For 6 crystals of four elements we calculated the band gap and effective electron mass with PBEsol+D3(BJ) in SIESTA, and the results are in the table below. These calculations start from structures that had already been relaxed with HSE06. The mean atomic mass in the table comes straight from the formula, not from the calculations.

\begin{tabular}{lrrrr}
\hline
crystal & structure & mean atomic mass (u) & band gap (eV) & electron mass (mₑ) \\
\hline
B8SbAsP6 & Amm2 & 29.31 & 1.0 & 0.295 \\
CuCSN & P6\_3mc & 30.41 & 2.3 & 0.839 \\
Mg2AlAgS4 & I-42m & 38.96 & 2.4 & 0.224 \\
Li2HgSiSe4 & Ama2 & 69.80 & 1.3 & 0.132 \\
Li2HgSiSe4 & Aem2 & 69.80 & 1.7 & 0.219 \\
CdCu2SiTe4 & Ama2 & 97.25 & 0.4 & 0.077 \\
\hline
\end{tabular}

- In terms of effective electron mass, CdCu2SiTe4 sits at the low end with 0.077 mₑ and CuCSN at the high end with 0.839 mₑ.
- On the whole, the mean atomic mass and the effective electron mass move in opposite directions: a higher mean atomic mass tends to come with a smaller effective electron mass.
- CuCSN and B8SbAsP6 do not follow this. The mean atomic mass of CuCSN is higher (30.41 u versus 29.31 u), but its effective electron mass of 0.839 mₑ is larger than the 0.295 mₑ of B8SbAsP6.
- The 3 crystals that contain silicon have a mean effective electron mass of 0.143 mₑ, the others one of 0.453 mₑ.

Band gaps calculated with PBEsol+D3(BJ) are usually smaller than measured ones.